For 10 films with (001) faces, work function, surface energy and density of states near the Fermi level were calculated with PBEsol using GPAW. The results are given below.

```
crystal,crystal structure,film,work function (eV),surface energy (J/m²),DOS within 0.2 eV of the Fermi level (states/eV per atom)
YBi(001),rock salt,12.5 Å,4.10,0.57,0.141
PdF2(001),rutile,5.2 Å,5.59,0.59,0.880
LiAg2(001),P2/m,13.8 Å,4.07,0.90,0.299
TaP4(001),C2/c,8.3 Å,4.96,1.19,0.441
TiN(001),rock salt,14.7 Å,2.91,1.51,0.440
WSiGe(001),C2/m,6.0 Å,4.87,1.71,0.640
Co2Cu3(001),Immm,18.4 Å,4.84,1.96,1.000
NiSi(001),Pmmn,14.0 Å,4.57,2.14,0.407
Pt(001),fcc,15.7 Å,5.76,2.21,1.829
Ir(001),fcc,3.8 Å,5.83,3.29,1.810
```

The highest density of states near the Fermi level in the table belongs to Pt(001) (1.829 states/eV per atom), the lowest to YBi(001) (0.141 states/eV per atom). Work function and density of states near the Fermi level tend to move together here. Crystals with a larger work function mostly show a higher density of states near the Fermi level. The tendency does not hold for YBi(001) compared with TiN(001). With work function values of 4.10 eV and 2.91 eV, their densities of states near the Fermi level are 0.141 states/eV per atom and 0.440 states/eV per atom, so the density of states near the Fermi level of YBi(001) is lower.